Table of surface energy, work function and density of states near the Fermi level for films with (110) faces

Below are the surface energy, work function and density of states near the Fermi level of 15 films with (110) faces, all computed with LDA using VASP 6.6.1.

```
crystal       crystal structure    film  surface energy (J/m²)  work function (eV)  DOS within 0.2 eV of the Fermi level (states/eV per atom)
Ti2Ag(110)               I4/mmm  16.1 Å                  2.179                4.12                                                       1.21
CoCuAg(110)                I4mm   5.5 Å                  1.812                4.92                                                       1.29
WSi2(110)                I4/mmm   9.0 Å                  2.583                4.58                                                       0.48
LaNiSi(110)              I4_1md   7.3 Å                  1.380                3.65                                                       0.68
AlAu2(110)               I4/mmm  11.7 Å                  0.990                4.99                                                       0.24
ZrTiN2(110)              P4/mmm   8.8 Å                  1.626                2.65                                                       0.44
TiMnCo2(110)            Heusler   4.0 Å                  2.497                4.57                                                       1.18
Sn(110)                     fcc   8.4 Å                  0.536                4.30                                                       0.64
TiTaSi4(110)               F222   8.2 Å                  2.796                4.46                                                       0.53
HfC(110)              rock salt   9.7 Å                  4.089                3.83                                                       0.32
NbNiSi(110)        half-Heusler   9.8 Å                  2.123                4.82                                                       0.43
Li(110)                     fcc   9.2 Å                  0.595                3.18                                                       0.58
Cu(110)                     fcc   8.7 Å                  2.062                4.71                                                       0.28
MoSiGe(110)                I4mm  11.4 Å                  2.273                4.47                                                       0.54
MnS(110)              rock salt   6.8 Å                  0.945                4.63                                                       0.95
```

Across these crystals, density of states near the Fermi level and surface energy do not follow each other in any clear way. At 4.089 J/m², the surface energy of HfC(110) is the highest in the table. At 0.536 J/m², that of Sn(110) is the lowest.